Here we look at 19 crystals of space group P-4m2. For each one, the table gives the volume per atom, density and maximum zone-centre phonon frequency without LO shift as calculated with PET-MAD-S 1.6 using UPET 0.3.1. Whether all of these crystals can be made is not something these calculations show. Some of them exist only on paper.

```
crystal,volume per atom (Å³),density (g/cm³),"max. phonon at Γ, no LO shift (cm⁻¹)"
Cs2AgBiSb2,39.864,5.736,118.49
GaInBi2,35.214,7.103,177.94
MgCdTe2,34.394,4.730,254.97
SiSn2Pb,32.552,6.028,306.81
Ga3InSb4,30.395,5.538,216.54
NaCuHgTe2,28.473,6.326,222.69
Hg2SeS,27.929,7.614,217.42
Al2SbP,24.721,3.471,378.65
In2Au2PdSb,22.483,10.485,159.03
CsCuSnN2,19.918,5.722,415.50
CsZrCuN2,19.901,5.268,531.55
Ge3C,16.879,5.654,564.15
GaBiN2,15.631,8.146,534.64
ZnCdO2,13.829,6.298,503.11
ScGaN2,12.899,4.592,649.75
TiVC2,12.280,4.152,703.38
MgZnO2,11.817,4.275,544.49
WSiC2,11.594,8.448,761.26
GaAlN2,10.905,4.748,697.33
```

Among these crystals, Cs2AgBiSb2 has the largest volume per atom (39.864 Å³). The smallest value, 10.905 Å³, is found for GaAlN2. Next, compare maximum zone-centre phonon frequency without LO shift and volume per atom. In this table, a higher maximum zone-centre phonon frequency without LO shift usually goes along with a smaller volume per atom. Looking closely, MgCdTe2 and In2Au2PdSb do not fit the pattern. The maximum zone-centre phonon frequency without LO shift is 254.97 cm⁻¹ for MgCdTe2 and 159.03 cm⁻¹ for In2Au2PdSb, while the volume per atom is 34.394 Å³ for MgCdTe2 and 22.483 Å³ for In2Au2PdSb, so the volume per atom of MgCdTe2 is larger. A second exception appears when we compare SiSn2Pb with Hg2SeS. Of the two, SiSn2Pb has the higher maximum zone-centre phonon frequency without LO shift (306.81 cm⁻¹ against 217.42 cm⁻¹), yet its volume per atom is larger than that of Hg2SeS (32.552 Å³ against 27.929 Å³). On average, the volume per atom is 13.584 Å³ for the 3 crystals that contain carbon and 23.808 Å³ for the remaining ones.